Below you find the volume per atom, density of states near the Fermi level and density of 9 crystals that contain magnesium. None of these values were measured. They were calculated with PBE in CP2K. Note the mean atomic mass in the table. It depends only on the formula and is not a calculation result.

```
crystal              mean atomic mass (u)  volume per atom (Å³)  DOS within 0.2 eV of the Fermi level (states/eV per atom)  density (g/cm³)
LaMg2 (cubic Laves)                 62.51                  28.8                                                        0.9             3.60
MgZr (WC type)                      57.76                  22.4                                                        0.6             4.27
Ca2MgZnPd (Imm2)                    55.25                  24.5                                                        0.6             3.75
BaMgGa4 (Pmmm)                      73.42                  25.8                                                        0.4             4.73
Y2MgGe2 (P4/mbm)                    69.48                  22.8                                                        0.3             5.05
CaMgHfGe2 (Cmmm)                    77.63                  21.4                                                        0.3             6.03
Li2MgSiGe2 (R3m)                    35.26                  19.5                                                        0.2             3.01
LiMgPdSb (F-43m)                    64.86                  17.9                                                        0.2             6.03
MgGaHC (P4/mmm)                     26.76                  11.0                                                        0.1             4.05
```

Which crystal has the highest density of states near the Fermi level? The answer is LaMg2, with 0.9 states/eV per atom. The lowest density of states near the Fermi level is found for MgGaHC, with 0.1 states/eV per atom. A pattern appears when we sort by volume per atom. As the volume per atom becomes larger, the density of states near the Fermi level mostly becomes higher. Some crystals may break the pattern. Here is one exception. The volume per atom of BaMgGa4 is 25.8 Å³, and that of MgZr is 22.4 Å³. So BaMgGa4 has the larger volume per atom. But the density of states near the Fermi level of BaMgGa4 is lower: 0.4 states/eV per atom, compared with 0.6 states/eV per atom for MgZr.